Calculated density of states near the Fermi level and maximum shift of a host atom of point defects in crystals that contain tungsten

Values of density of states near the Fermi level and maximum shift of a host atom for 8 point defects in crystals that contain tungsten are given below. They were calculated with the unnamed code at the r2SCAN+rVV10 level.

| crystal | crystal structure | defect | DOS within 0.4 eV of the Fermi level (states/eV per atom) | max. shift of a host atom (Å) |
|---|---|---|---|---|
| WMoC | P2_12_12 | W vacancy, cell of 23 atoms | 0.474 | 0.1 |
| NbWSe4 | P-6m2 | Se-on-W antisite, −2.4% biaxial strain in the (0001) plane, cell of 24 atoms | 0.547 | 0.2 |
| W3Mo2N5 | Cm | B interstitial, cell of 31 atoms | 0.386 | 0.8 |
| TaWMo2S8 | Pmm2 | Mo-on-S antisite (next to 2 Mo and 1 W), cell of 24 atoms | 0.226 | 0.3 |
| W2Mo2Te7Se | Pm | W vacancy (next to 1 Se, 5 Te and 2 W), cell of 23 atoms | 0.391 | 0.5 |
| NbW3Se8 | P-6m2 | W vacancy (site 2 of 2), cell of 35 atoms | 0.445 | 0.1 |
| ZrHfTi2W8 | P3m1 | W-on-Ti antisite (next to 3 Ti, 12 W and 1 Zr), cell of 36 atoms | 0.510 | 0.0 |
| NbWSe3S | Pmm2 | W vacancy (next to 2 S and 4 Se), cell of 23 atoms | 0.430 | 0.2 |

In most cases, the crystal with the larger maximum shift of a host atom has the lower density of states near the Fermi level. The Se-on-W antisite in NbWSe4 and the W vacancy in WMoC go against this tendency. The Se-on-W antisite in NbWSe4 has the larger maximum shift of a host atom of the two (0.2 Å against 0.1 Å). Yet its density of states near the Fermi level is higher: 0.547 states/eV per atom against 0.474 states/eV per atom. For the Se-on-W antisite in NbWSe4 the density of states near the Fermi level is 0.547 states/eV per atom, the highest value here. For the Mo-on-S antisite in TaWMo2S8 it is 0.226 states/eV per atom, the lowest value.